Below are 11 crystals that contain nitrogen. For each, the table gives formation energy, minimum optical phonon frequency and bulk modulus, calculated with MACE-MPA-0 in MACE 0.3.16.

| crystal | structure | formation energy (eV/atom) | min. optical phonon at Γ (cm⁻¹) | bulk modulus (GPa) |
|---|---|---|---|---|
| TiTaN2 | Amm2 | -1.2766 | 105.42 | 327.1 |
| Ti2NbCN2 | P-3m1 | -1.2794 | 120.16 | 293.4 |
| TiNb2N3 | Immm | -1.2374 | 39.72 | 287.2 |
| Ti4Ta4CN7 | Amm2 | -1.3141 | 36.49 | 271.2 |
| CrMoN2 | R-3m | -0.2868 | -77.81 | 220.0 |
| YSc5N6 | P-3m1 | -1.8946 | 100.17 | 182.7 |
| Hf2SiN4 | Cc | -1.3744 | 71.33 | 149.1 |
| YScIn2N4 | C2/m | -0.7614 | 95.68 | 139.8 |
| Al2GaAsN2 | P2_1 | -0.7089 | 110.45 | 124.4 |
| Al2PN | R-3m | -0.5104 | 164.08 | 115.3 |
| Al5AsP3N | R3m | -0.5768 | 63.60 | 96.9 |

Of all the crystals here, Al2PN has the highest minimum optical phonon frequency. Its value is 164.08 cm⁻¹. The lowest minimum optical phonon frequency is that of CrMoN2, -77.81 cm⁻¹. Knowing the bulk modulus of a crystal here does not help predict its minimum optical phonon frequency. Check the table for negative frequencies first. Each one is an imaginary frequency. Its presence shows that the structure is not stable in this form.